Crystals of two elements compared by bulk modulus, formation energy, shear modulus and mean nearest-neighbour distance

Using CP2K 2026.2 with LDA, we obtained the bulk modulus, formation energy, shear modulus and mean nearest-neighbour distance of 20 crystals of two elements, listed in the table below.

| crystal | structure | bulk modulus (GPa) | formation energy (eV/atom) | shear modulus (GPa) | mean nearest-neighbour distance (Å) |
|---|---|---|---|---|---|
| In2Te5 | I4/m | 23.1 | -0.21 | 16 | 2.843 |
| La2Se3 | R-3m | 28.6 | -1.85 | 10 | 2.912 |
| GeTe | Pnma | 47.1 | -0.06 | 46 | 2.892 |
| GePb2 | fluorite | 49.1 | 0.18 | 4 | 3.022 |
| Bi2O3 | Fd-3m | 53.6 | -1.17 | 22 | 2.136 |
| Ge3Pb | P3m1 | 57.0 | 0.17 | 34 | 2.504 |
| InSb | rock salt | 60.1 | -0.02 | 18 | 2.999 |
| SiGe9 | R3m | 75.7 | 0.01 | 57 | 2.404 |
| SnAs | rock salt | 76.1 | -0.06 | 42 | 2.833 |
| Si5Sn | Imm2 | 85.3 | 0.07 | 57 | 2.362 |
| GaP | zinc blende | 89.9 | -0.43 | 56 | 2.339 |
| ZrSi | rock salt | 127.5 | -0.77 | 53 | 2.650 |
| Al2Ni | antifluorite | 130.2 | -0.45 | 58 | 2.406 |
| NiSe | rock salt | 144.3 | -0.12 | 41 | 2.427 |
| MgB2 | P6/mmm | 150.7 | -0.05 | 126 | 2.001 |
| ScN | P6_3/mmc | 182.2 | -2.25 | 73 | 2.115 |
| MnSi2 | I4/mmm | 208.6 | -0.34 | 135 | 2.388 |
| CoSi | P2_13 | 247.4 | -0.65 | 129 | 2.281 |
| Ni3Si | Cu3Au type | 265.0 | -0.51 | 125 | 2.424 |
| BN | rock salt | 412.7 | 0.08 | 365 | 1.733 |

In most pairs of crystals, the one with the higher shear modulus also has the higher bulk modulus. SiGe9 and NiSe go against this tendency. SiGe9 has the higher shear modulus (57 GPa against 41 GPa), yet its bulk modulus, 75.7 GPa, is lower than that of NiSe, 144.3 GPa. No crystal in the table exceeds the bulk modulus of BN, and none falls below that of In2Te5.